The 13 crystals of space group Pm that contain carbon in this table are compared by density, formation energy and volume per atom. The calculations used r2SCAN and were run in VASP. The mean atomic mass is not a calculated result. It follows directly from the chemical formula.

```
crystal      density (g/cm³)  formation energy (eV/atom)  mean atomic mass (u)  volume per atom (Å³)
ZrSi7C8                  3.6                     -0.2355                 23.99                 11.05
Si8Ge5C3                 3.8                      0.4780                 38.99                 17.25
Ga5In3C6                 6.3                      0.6706                 54.65                 14.52
Ge5Sn2C5                 5.8                      0.7027                 55.05                 15.81
TiTaNbC3                 9.1                     -0.8669                 59.63                 10.88
TiTaNbCN2                8.8                     -1.0711                 60.29                 11.35
Si2GeSnPbC3              6.4                      0.5658                 61.34                 15.99
Ga4In3TlC6               6.9                      0.8110                 64.27                 15.46
Zr3Hf3C2N4              10.2                     -1.7502                 74.10                 12.12
TiVW2C2                 11.2                     -0.4482                 81.75                 12.11
Hf2CN                   13.3                     -1.6537                 95.75                 11.98
Ta4NbMo3C4              11.9                     -0.4908                 96.05                 13.35
Ta4NbW3C4               14.7                     -0.4607                118.02                 13.32
```

As a rule, a higher formation energy goes with a larger volume per atom, though not in every case. ZrSi7C8 and Zr3Hf3C2N4 run against this tendency. Although the formation energy of ZrSi7C8 is higher, -0.2355 eV/atom as against -1.7502 eV/atom, its volume per atom (11.05 Å³) is smaller than that of Zr3Hf3C2N4 (12.12 Å³).

The mean volume per atom is 16.35 Å³ for the 3 crystals that contain germanium and 12.61 Å³ for all others. The volume per atom ranges from 10.88 Å³ for TiTaNbC3 to 17.25 Å³ for Si8Ge5C3.